### Net spin moment per atom and density of states near the Fermi level of films with (110) faces

The data cover 6 films with (110) faces. For each one the table gives the net spin moment per atom and density of states near the Fermi level. We calculated them with PW91, using FLEUR. Before these calculations, all structures had been relaxed with PBEsol.

| crystal | crystal structure | film | net moment per atom (μB) | DOS within 0.2 eV of the Fermi level (states/eV per atom) |
|---|---|---|---|---|
| ZrCrN2(110) | P4/mmm | 8.8 Å | 0.731 | 0.33 |
| Fe2CoNi(110) | P4/mmm | 8.1 Å | 1.985 | 0.79 |
| FeRh(110) | CsCl type | 6.3 Å | 2.105 | 0.88 |
| Fe2PdPt(110) | Pmmm | 8.7 Å | 1.671 | 0.89 |
| FeNi(110) | P4/mmm | 3.5 Å | 1.786 | 0.98 |
| FeCo(110) | CsCl type | 11.9 Å | 2.228 | 0.67 |

In this table, the net spin moment per atom says little about the density of states near the Fermi level. The density of states near the Fermi level is highest for FeNi(110) and lowest for ZrCrN2(110). The values are 0.98 states/eV per atom and 0.33 states/eV per atom.